## Crystals that contain aluminium: minimum direct gaps

We calculate the minimum direct gaps of 9 crystals that contain aluminium with PBEsol, running CP2K, and collect the results in this table. The crystal structures come from an earlier relaxation with PBE. The mean atomic mass does not come from the calculations. It follows directly from the formula.

```
crystal             mean atomic mass (u)  minimum direct gap (eV)
Al4Sb3As (P3m1)                    68.52                    0.156
NbAlFe2 (Heusler)                  57.89                    0.220
AlGa5As6 (C222)                    68.76                    0.290
NbAlO4 (P2_1)                      30.65                    2.632
La2ScAlO6 (P4/mmm)                 44.58                    2.736
AlAgO2 (R-3m)                      41.71                    2.818
LaYAl2O6 (P4/mmm)                  37.78                    3.347
YAlO3 (R-3c)                       32.78                    5.027
AlPO4 (P3_121)                     20.33                    5.604
```

The table's largest minimum direct gap belongs to AlPO4 (5.604 eV), its smallest to Al4Sb3As (0.156 eV). The minimum direct gap and the mean atomic mass tend to move in opposite directions: a larger minimum direct gap usually comes with a lower mean atomic mass. AlAgO2 and NbAlO4 run against this tendency: AlAgO2 has the larger minimum direct gap (2.818 eV against 2.632 eV), yet its mean atomic mass is higher (41.71 u against 30.65 u). For the 6 crystals that contain oxygen, the minimum direct gap averages 3.694 eV, compared with 0.222 eV for the rest.